# Point defects in crystals that contain hafnium compared by change in volume per atom, density of states near the Fermi level and distance to the site's neighbours

Here 12 point defects in crystals that contain hafnium are set side by side by their change in volume per atom, density of states near the Fermi level and distance to the site's neighbours. Every value was computed with PBEsol using Quantum ESPRESSO.

```
crystal   crystal structure                                          defect  change in volume (%)  DOS within 0.4 eV of the Fermi level (states/eV per atom)  mean distance to neighbours (Å)
HfTiC                  Cmmm                       V-doped, cell of 24 atoms                  -1.1                                                       0.59                            2.054
Hf4CN2                I-4m2                       O-doped, cell of 35 atoms                   0.0                                                       0.48                            2.314
Hf8C5                  R-3m                                        3.12% Zr                   0.2                                                       0.41                            2.274
HfTi2CN2               P3m1                                           25% V                  -1.7                                                       0.38                            2.110
ZrHfTiN3               Imm2                                         16.7% C                   1.3                                                       0.33                            2.208
Zr2Hf3N5               C2/m                                         6.67% O                   0.1                                                       0.32                            2.327
Zr2Hf5N7               R-3m                                         14.3% C                   1.1                                                       0.28                            2.267
Hf5Nb3C8             P4/mmm                                         12.5% P                   5.6                                                       0.27                            2.401
HfSi2                  Cmcm                                          10% Zr                   0.3                                                       0.25                            2.775
YHfC4                  Pmmm                                          25% Ca                   0.5                                                       0.22                            2.790
HfC                  I4/mmm  6.25% P, +1% biaxial strain in the (001) plane                   1.2                                                       0.16                            2.441
HfB2                 P6/mmm                                        12.5% Pb                   3.9                                                       0.14                            2.635
```

As a rule, crystals with a larger distance to the site's neighbours here have a lower density of states near the Fermi level, though the pattern is not without exceptions. The comparison between O-doped Hf4CN2 and ZrHfTiN3 with 16.7% C breaks the pattern. The distance to the site's neighbours is 2.314 Å for O-doped Hf4CN2 and 2.208 Å for ZrHfTiN3 with 16.7% C, but the density of states near the Fermi level of O-doped Hf4CN2, 0.48 states/eV per atom, is higher than the 0.33 states/eV per atom found for ZrHfTiN3 with 16.7% C. The density of states near the Fermi level spans a range from 0.14 states/eV per atom for HfB2 with 12.5% Pb up to 0.59 states/eV per atom for V-doped HfTiC.